### Minimum direct gap and formation energy for crystals of space group I4/mcm

Calculations with PBEsol in Quantum ESPRESSO gave the minimum direct gap and formation energy shown here. The set covers 10 crystals of space group I4/mcm. Mean atomic mass is a property of the formula, not an output of the calculations.

| crystal | mean atomic mass (u) | minimum direct gap (eV) | formation energy (eV/atom) |
|---|---|---|---|
| Cs3ZnCl5 | 71.26 | 4.4 | -1.82 |
| Rb3ZnCl5 | 55.45 | 4.3 | -1.77 |
| BaZrO3 | 55.31 | 3.2 | -3.39 |
| ZnTl3Cl5 | 95.09 | 3.1 | -1.07 |
| ScAlO3 | 23.99 | 2.8 | -3.19 |
| GePb3O5 | 86.02 | 1.8 | -1.28 |
| TlAgI2 | 141.51 | 1.2 | -0.55 |
| ZnSnO3 | 46.42 | 0.6 | -1.26 |
| MgMnO3 | 25.45 | 0.4 | -2.02 |
| SrPbO3 | 68.56 | 0.2 | -1.79 |

A higher formation energy usually goes with a higher mean atomic mass in this table. Not all pairs follow the trend. ZnSnO3 has a higher formation energy than Cs3ZnCl5 (-1.26 eV/atom vs. -1.82 eV/atom). Its mean atomic mass is lower, though: 46.42 u vs. 71.26 u. The formation energy spans from -3.39 eV/atom for BaZrO3 to -0.55 eV/atom for TlAgI2. The 6 crystals that contain oxygen have a mean formation energy of -2.16 eV/atom. The rest average -1.30 eV/atom.